## Crystals that contain ruthenium: calculated densities of states near the Fermi level

For 10 crystals that contain ruthenium, the densities of states near the Fermi level listed here were calculated with PBE, using FLEUR MaX-R8.1. All structures had first been relaxed with LDA. As for the mean atomic mass, it follows from the formula and involves no calculation.

| crystal | DOS within 0.2 eV of the Fermi level (states/eV per atom) | mean atomic mass (u) |
|---|---|---|
| NbRuO4 (Cmmm) | 0.66 | 43.0 |
| CoNiRuSi6 (P3m1) | 0.33 | 43.0 |
| CoNiRuSi6 (Imm2) | 0.33 | 43.0 |
| Al4Ni2AgRu (P4/mmm) | 0.47 | 54.3 |
| Ru2SnPbO6 (P4/mmm) | 0.96 | 62.4 |
| Co2Ru (Amm2) | 1.17 | 73.0 |
| Co5Ru3 (Pmm2) | 1.48 | 74.7 |
| Ru2AsS (Pmm2) | 0.50 | 77.3 |
| CoRhRu2 (P2/m) | 1.13 | 91.0 |
| Ir2Ru (Amm2) | 0.99 | 161.8 |

In general, a higher mean atomic mass goes together with a higher density of states near the Fermi level, though not in every case. One exception is Ir2Ru: its mean atomic mass is higher than that of Co5Ru3 (161.8 u against 74.7 u), yet its density of states near the Fermi level, 0.99 states/eV per atom, is lower than that of Co5Ru3, 1.48 states/eV per atom. The 3 crystals that contain nickel have a mean density of states near the Fermi level of 0.38 states/eV per atom, the others one of 0.98 states/eV per atom.